## Calculated minimum optical phonon frequency, elastic constant C44 and formation energy of crystals of space group I-4m2

The table lists the minimum optical phonon frequency, elastic constant C44 and formation energy of 12 crystals of space group I-4m2. All values were calculated with PBEsol in VASP.

| crystal | min. optical phonon at Γ (cm⁻¹) | C44 (GPa) | formation energy (eV/atom) |
|---|---|---|---|
| LuNbSi2O8 | 120.8 | 99.6 | -3.062 |
| NaLiLu2O4 | 97.7 | 74.9 | -3.048 |
| Hf2SiSnO8 | 48.0 | 54.5 | -2.857 |
| Mg2Zn2CdTe5 | 35.6 | 20.4 | -0.549 |
| Al2InP2N | 79.7 | 51.1 | -0.477 |
| MgHg4Se5 | 19.1 | 21.3 | -0.395 |
| Ga5SbP4 | 52.2 | 57.4 | -0.305 |
| Ga4InAs5 | 45.7 | 48.8 | -0.278 |
| Al3Sb2P | 57.5 | 40.6 | -0.207 |
| Hg5Se2S3 | 14.6 | 22.5 | -0.180 |
| Hg5SeS4 | 18.6 | 23.0 | -0.177 |
| Si2Ge | 94.0 | 71.4 | 0.024 |

Crystals with a higher minimum optical phonon frequency mostly have a higher elastic constant C44 as well. Compare Mg2Zn2CdTe5 with Hg5Se2S3. Mg2Zn2CdTe5 has the higher minimum optical phonon frequency of the two, 35.6 cm⁻¹ against 14.6 cm⁻¹. Its elastic constant C44 is still lower, 20.4 GPa against 22.5 GPa. This pair is an exception.

The minimum optical phonon frequency ranges from 14.6 cm⁻¹ for Hg5Se2S3 to 120.8 cm⁻¹ for LuNbSi2O8. Split the table into the 3 crystals that contain selenium and the others. The mean minimum optical phonon frequency is 17.4 cm⁻¹ in the first group. It is 70.1 cm⁻¹ in the second.